Calculations with MACE-MPA-0, run in MACE, gave the mean nearest-neighbour distance and minimum optical phonon frequency of 13 crystals that contain barium, which are listed in the table.

| crystal | structure | mean nearest-neighbour distance (Å) | min. optical phonon at Γ (cm⁻¹) |
|---|---|---|---|
| BaSrTe2 | R-3m | 3.419 | 77 |
| BaClF | P4/nmm | 2.884 | 73 |
| BaSrO2 | P4/mmm | 2.700 | 39 |
| BaZn2AsP | P3m1 | 2.665 | 70 |
| Ba6GaN5 | P6_3/mcm | 2.499 | 26 |
| BaPbO2 | R-3m | 2.312 | -137 |
| BaZrHfPbO6 | Pmmm | 2.269 | -101 |
| Ba3ZrRu2O9 | P4/mmm | 2.207 | 73 |
| Ba2TaSbO6 | R-3 | 2.203 | -90 |
| Ba2CuSb2O6 | I4/mmm | 2.198 | -318 |
| Ba2NbSbO6 | Amm2 | 2.169 | -74 |
| BaZrGa2O6 | R32 | 2.053 | -268 |
| BaTiAl2O6 | R32 | 1.931 | -341 |

- Crystals with a larger mean nearest-neighbour distance mostly had a higher minimum optical phonon frequency as well.
- Comparing Ba6GaN5 with Ba3ZrRu2O9 went against the tendency: the mean nearest-neighbour distance of Ba6GaN5 was larger (2.499 Å against 2.207 Å), yet its minimum optical phonon frequency was lower (26 cm⁻¹ against 73 cm⁻¹).
- BaSrTe2 gave the largest mean nearest-neighbour distance of all the crystals listed (3.419 Å), and BaTiAl2O6 gave the smallest mean nearest-neighbour distance (1.931 Å).
- For Ba3ZrRu2O9 and Ba2CuSb2O6, the mean nearest-neighbour distance was almost the same (2.207 Å and 2.198 Å), while the minimum optical phonon frequency was clearly different (73 cm⁻¹ and -318 cm⁻¹).

Where the table showed a negative phonon frequency, this represented an imaginary mode, and the structure in question was recorded as not stable in this form.